Computed volume per atom and density for a set of crystals that contain lead

This table contains 14 crystals that contain lead. Their volume per atom and density were not taken from experiment but calculated with r2SCAN in VASP 6.6.1. The mean atomic mass is not a calculated result but follows directly from the chemical formula.

```
crystal                    volume per atom (Å³)  density (g/cm³)  mean atomic mass (u)
Lu2Pd2Pb (P4/mbm)                          21.4            11.95                 154.0
Ta4V6SiPb (P-3m1)                          15.5            11.27                 105.4
CaPb3 (Cu3Au type)                         29.8             9.20                 165.4
BaTa2Al2Pb3O12 (I4mm)                      12.4             9.15                  68.3
PbTiO3 (cubic perovskite)                  12.1             8.30                  60.6
La2HfPbO6 (P4/mmm)                         15.3             8.23                  76.0
ZrTiPb2O6 (Imm2)                           13.5             7.97                  64.9
ZrTiPb2O6 (P4mm)                           13.8             7.83                  64.9
CdPb2SeS2 (I4/mmm)                         25.6             7.25                 111.7
Ge3Sn5Pb4 (P3m1)                           33.9             6.70                 136.7
Si2PbC3 (P3m1)                             12.8             6.49                  49.9
LiAlPb2O6 (P4/mmm)                         14.2             6.36                  54.4
Zn2Pb3Se2S3 (Cm)                           27.2             6.14                 100.6
CaTi2PbO6 (P4mm)                           12.2             6.00                  43.9
```

At the upper end of the range of volume per atom lies Ge3Sn5Pb4 with 33.9 Å³. At the lower end lies PbTiO3 with 12.1 Å³. Crystals with a higher mean atomic mass tend to have a larger volume per atom as well. An exception to this tendency is BaTa2Al2Pb3O12: its mean atomic mass is higher than that of LiAlPb2O6 (68.3 u against 54.4 u), yet its volume per atom is smaller (12.4 Å³ against 14.2 Å³). An additional exception is observed when Lu2Pd2Pb is compared with Zn2Pb3Se2S3. The mean atomic mass of Lu2Pd2Pb is higher (154.0 u against 100.6 u), whereas its volume per atom (21.4 Å³) is smaller than that of Zn2Pb3Se2S3 (27.2 Å³). Of the crystals listed, 7 contain oxygen. Their mean volume per atom is 13.4 Å³, against 23.7 Å³ for the remaining entries.